## Calculated mean nearest-neighbour distance and surface energy of films with (001) faces

Calculated mean nearest-neighbour distance and surface energy for 7 films with (001) faces are given in the table. The calculations used MACE-MPA-0+D3(BJ) as implemented in MACE.

| crystal | crystal structure | film | mean nearest-neighbour distance (Å) | surface energy (J/m²) |
|---|---|---|---|---|
| SiO2(001) | rutile | 8.1 Å | 1.7079 | 2.963 |
| CoSi(001) | P2_13 | 8.8 Å | 2.2876 | 2.837 |
| Al2Ga2GeO8(001) | C2/m | 22.9 Å | 1.8382 | 1.512 |
| ThGeO4(001) | I4_1/a | 5.7 Å | 1.8759 | 1.152 |
| Na2S(001) | Pnma | 16.6 Å | 2.7229 | 0.690 |
| Cs2CdF4(001) | I4/mmm | 14.9 Å | 2.4877 | 0.279 |
| RbAuTe(001) | Pmma | 21.6 Å | 2.9658 | 0.249 |

RbAuTe(001) shows the lowest surface energy (0.249 J/m²), and SiO2(001) the highest (2.963 J/m²). On the whole, the mean nearest-neighbour distance runs against the surface energy: where the surface energy is higher, the mean nearest-neighbour distance is usually smaller. An exception is CoSi(001): its surface energy (2.837 J/m²) is higher than that of Al2Ga2GeO8(001) (1.512 J/m²), yet its mean nearest-neighbour distance (2.2876 Å) is larger than that of Al2Ga2GeO8(001) (1.8382 Å).